Density and formation energy across a set of crystals that contain lead

Calculated with PBEsol in VASP 6.6.1, the density and formation energy of 11 crystals that contain lead are collected in the table below.

| crystal | density (g/cm³) | formation energy (eV/atom) |
|---|---|---|
| TaNi2Pb (Heusler) | 14.09 | 0.116 |
| MnIn2PbTe4 (I-42m) | 7.32 | -0.104 |
| ZnPb2Te3 (I-4m2) | 6.16 | -0.148 |
| LiTbPb (half-Heusler) | 8.54 | -0.297 |
| SnPb2Te2Se (Imm2) | 7.76 | -0.387 |
| BaSrPb6 (Fm-3m) | 9.87 | -0.397 |
| La2AgSi2Pb (Imm2) | 7.35 | -0.492 |
| Pb4Se3S (P4/mmm) | 8.21 | -0.534 |
| HgPb2TeO6 (Fm-3m) | 9.66 | -0.911 |
| CuPb2TeO6 (I4/m) | 9.04 | -1.040 |
| Zr7Pb2O16 (R-3) | 6.83 | -3.167 |

The formation energy ranges from -3.167 eV/atom for Zr7Pb2O16 to 0.116 eV/atom for TaNi2Pb. The density gives no clear indication of the formation energy here. Averaged over the 3 crystals that contain oxygen, the formation energy comes to -1.706 eV/atom. For the others the mean is -0.280 eV/atom.